The table below lists transverse speed of sound, minimum optical phonon frequency and Poisson's ratio for 6 crystals of two elements, all calculated with PET-OMat-S in UPET.

```
crystal        transverse speed of sound (km/s)  min. optical phonon at Γ (cm⁻¹)  Poisson's ratio
Fe2Pd (Fmmm)                                1.5                              121             0.44
NbMo2 (P-3m1)                               2.9                              197             0.34
NiIr (P-3m1)                                2.6                               99             0.32
Hf8N5 (P-4m2)                               2.7                               89             0.29
CoRh (Cmcm)                                 3.0                              127             0.27
Li3In (Fm-3m)                               2.1                              196             0.26
```

There is no obvious pattern linking the minimum optical phonon frequency to the transverse speed of sound in these results. For the minimum optical phonon frequency, the extremes are NbMo2 (197 cm⁻¹) and Hf8N5 (89 cm⁻¹). Compare NbMo2 and Li3In: almost equal in minimum optical phonon frequency (197 cm⁻¹ against 196 cm⁻¹), but well apart in transverse speed of sound (2.9 km/s against 2.1 km/s).